This entry collects formation energy, Poisson's ratio and transverse speed of sound of 12 crystals that contain zinc. We calculated everything with MACE-MPA-0, using MACE.

```
crystal      structure  formation energy (eV/atom)  Poisson's ratio  transverse speed of sound (km/s)
Zr2ZnPt           P4mm                      -0.546             0.36                               2.0
MgZnAl4O8        F-43m                      -2.956             0.28                               5.0
Mg2Zn2TeS3        Amm2                      -0.943             0.34                               2.3
CeZnCu            Imm2                      -0.228             0.34                               1.8
ZnSiO3            Pnma                      -2.141             0.27                               4.8
ZnCdC2O6           R32                      -1.548             0.33                               2.9
ZnCd3Te2SeS       Pmm2                      -0.547             0.34                               1.7
Zn4TeSeS2         Pmm2                      -0.671             0.31                               2.2
Mg5ZnO6           Cmmm                      -2.604             0.22                               5.1
MgZn4S5           Imm2                      -0.931             0.32                               2.8
HfZn4SiO8          I-4                      -2.204             0.38                               2.2
MgZn3Se4            Pm                      -0.849             0.32                               2.2
```

On the whole, crystals with a higher formation energy have a lower transverse speed of sound, though not every pair follows this. Not every pair follows it. For MgZn4S5 the formation energy is -0.931 eV/atom and for HfZn4SiO8 it is -2.204 eV/atom, but the transverse speed of sound of MgZn4S5 (2.8 km/s) is higher than that of HfZn4SiO8 (2.2 km/s). The formation energy of CeZnCu is highest in the table at -0.228 eV/atom, while that of MgZnAl4O8 is lowest at -2.956 eV/atom.